Computed effective electron mass and minimum direct gap of selected crystals that contain arsenic

Listed here are 16 crystals that contain arsenic with their effective electron mass and minimum direct gap. The values were calculated with PBEsol, using Quantum ESPRESSO. The mean atomic mass requires no calculation beyond the formula itself.

| crystal | structure | mean atomic mass (u) | electron mass (mₑ) | minimum direct gap (eV) |
|---|---|---|---|---|
| ScGaAs2O8 | P-4 | 32.71 | 0.79 | 3.964 |
| HfCdAs2O8 | I-4m2 | 47.39 | 0.37 | 3.170 |
| BaAlAsO3F2 | P-62c | 40.65 | 1.66 | 2.516 |
| PbSbAsO6 | P-31c | 55.54 | 0.37 | 2.412 |
| Al6AsP5 | P-4m2 | 32.64 | 0.31 | 1.362 |
| AlGaAsP | Pmm2 | 50.65 | 0.31 | 1.330 |
| Al4As3P | Pmm2 | 45.46 | 0.30 | 1.289 |
| Sr2Ca2As2O | Cmm2 | 60.18 | 0.26 | 1.244 |
| Al4As3P | P-43m | 45.46 | 0.30 | 1.220 |
| Li3As | P6/mmm | 23.94 | 0.38 | 1.135 |
| Ga4InAs2P3 | Cm | 63.65 | 0.06 | 0.769 |
| K3Na3Li6As4 | Cm | 32.97 | 0.14 | 0.743 |
| Al6Sb5As | Pm | 70.47 | 0.13 | 0.666 |
| Ga3InAs2P2 | Pmm2 | 66.97 | 0.05 | 0.566 |
| Al2In2BAs5 | Cm | 66.90 | 0.08 | 0.338 |
| Ga5Sb2AsP2 | Cm | 72.90 | 0.04 | 0.330 |

Of the crystals listed, BaAlAsO3F2 has the largest effective electron mass, at 1.66 mₑ, and Ga5Sb2AsP2 the smallest, at 0.04 mₑ. There is a general tendency for the effective electron mass to be larger in crystals with a larger minimum direct gap. Compared with Li3As, Al6AsP5 has the larger minimum direct gap (1.362 eV against 1.135 eV) and yet the smaller effective electron mass (0.31 mₑ against 0.38 mₑ).